**Band gaps for crystals of space group I-4m2**

For a first look at crystals of space group I-4m2, the table shows the band gaps of 9 of them, as calculated with mBJ in VASP. Keep in mind that the structures were first relaxed with PBEsol, and only then were the values calculated with another method. The mean atomic mass only depends on which atoms are in the formula, so it is not part of the calculated results.

```
crystal,band gap (eV),mean atomic mass (u)
NbInSi2O8,3.845,32.66
HfCdAs2O8,4.810,47.39
ScTaO4,4.102,48.32
TaFeO4,2.794,50.13
ZrHf2SiO8,5.761,50.36
Zn4CdS5,3.369,53.42
Zn4CdSe5,2.563,76.88
Zn3Te2Se,2.341,88.39
Zn4CdTe5,2.307,101.19
```

There is a tendency here: a higher mean atomic mass usually goes along with a smaller band gap. Here is one case that does not fit: the mean atomic mass is 50.36 u for ZrHf2SiO8 and 32.66 u for NbInSi2O8, while the band gap is 5.761 eV for ZrHf2SiO8 and 3.845 eV for NbInSi2O8, so ZrHf2SiO8 has the larger band gap of the two. On average, the band gap is 4.262 eV for the 5 crystals that contain oxygen and 2.645 eV for the remaining ones. The largest band gap belongs to ZrHf2SiO8 (5.761 eV), and the smallest to Zn4CdTe5 (2.307 eV). TaFeO4 and ZrHf2SiO8 are close in mean atomic mass, 50.13 u against 50.36 u, yet they differ clearly in band gap, 2.794 eV against 5.761 eV.